**Computed density, volume per atom, elastic constant C11 and elastic constant C13 of crystals of space group P4/mmm that contain platinum**

Below are 9 crystals of space group P4/mmm that contain platinum. For each one, the table shows the density, volume per atom, elastic constant C11 and elastic constant C13 that come out of our EAM calculations in LAMMPS.

```
crystal	density (g/cm³)	volume per atom (Å³)	C11 (GPa)	C13 (GPa)
Al6CuPt	5.73	15.23	145.30	75.3
Fe4Ni3Pt	10.74	11.49	174.55	141.4
FeNiPdPt	13.25	13.04	237.32	158.3
CoNi9Pt2	12.01	11.26	255.97	172.6
Fe2PdPt	13.21	12.99	256.15	178.4
FeNiPt2	16.47	12.73	272.11	194.9
FeAuPt2	18.57	14.37	299.13	220.4
FePt2Mo	15.76	14.27	316.98	182.2
Co3PdPt2	14.38	12.96	326.57	194.4
```

Co3PdPt2 has the highest elastic constant C11 in the table, 326.57 GPa, and Al6CuPt has the lowest, 145.30 GPa. The table shows a clear tendency. Crystals whose elastic constant C11 is higher mostly have an elastic constant C13 that is higher too. FePt2Mo breaks this: its elastic constant C11 is 316.98 GPa against 272.11 GPa for FeNiPt2, so it has the higher elastic constant C11, yet its elastic constant C13 of 182.2 GPa is lower than the 194.9 GPa of FeNiPt2.